### Computed volume per atom and lattice parameter c of selected crystals of space group R-3 that contain cadmium

For 8 crystals of space group R-3 that contain cadmium, the table lists volume per atom and lattice parameter c as calculated at the PBE level in VASP.

```
crystal   volume per atom (Å³)  c (Å)
CdCuC2O6                 10.82  15.94
MgCdC2O6                 10.75  15.85
CdHgC2O6                 12.52  16.89
CdTiO3                   12.26  15.10
MgCdC2S6                 19.75  19.18
CdCoC2S6                 17.36  18.52
ZrCdB2O6                 11.35  15.98
Tb3VCd5                  24.27  19.35
```

- As a rule, a larger volume per atom goes with a larger lattice parameter c in this table, with some exceptions.
- CdTiO3 and CdCuC2O6 go against this: CdTiO3 has the larger volume per atom of the two (12.26 Å³ against 10.82 Å³), yet its lattice parameter c is smaller (15.10 Å against 15.94 Å).
- Of all entries, Tb3VCd5 shows the largest lattice parameter c (19.35 Å) and CdTiO3 the smallest (15.10 Å).